# Formation energy and volume per atom of crystals of space group Pmmm

Below are formation energy and volume per atom of 13 crystals of space group Pmmm. None of the values is measured. They were computed in UPET with PET-MAD-S 1.6.

```
crystal	formation energy (eV/atom)	volume per atom (Å³)
YAl3N4	-1.331	10.039
Nb8C3N5	-0.996	11.071
YGa3N4	-0.535	10.818
HfTiSi2	-0.458	15.967
YIn3N4	-0.458	13.099
Zr2HfNbSi4	-0.458	17.486
ZrTi2TaSi4	-0.420	15.698
Ti3TaSi2Ge2	-0.400	15.408
ZrTaGe2	-0.296	17.862
K6SiTe	-0.284	56.221
HfTi3	0.095	18.859
AlIn3AsN3	0.101	14.345
Zn3TeC	0.246	17.338
```

The trend is positive. A larger volume per atom usually comes with a higher formation energy. The trend fails for Zr2HfNbSi4 and AlIn3AsN3. By volume per atom, Zr2HfNbSi4 is ahead: 17.486 Å³ against 14.345 Å³. By formation energy, the result is lower for Zr2HfNbSi4: -0.458 eV/atom against 0.101 eV/atom. Another departure involves K6SiTe and Zn3TeC. With 56.221 Å³, K6SiTe exceeds the 17.338 Å³ of Zn3TeC in volume per atom. The formation energy of K6SiTe still does not follow. At -0.284 eV/atom, it is lower than the 0.246 eV/atom of Zn3TeC. Zr2HfNbSi4 and Zn3TeC have nearly the same volume per atom: 17.486 Å³ and 17.338 Å³. Their formation energies differ clearly: -0.458 eV/atom and 0.246 eV/atom.

Not all of these crystals are known to be makeable. The calculations do not settle this. Some exist only on paper.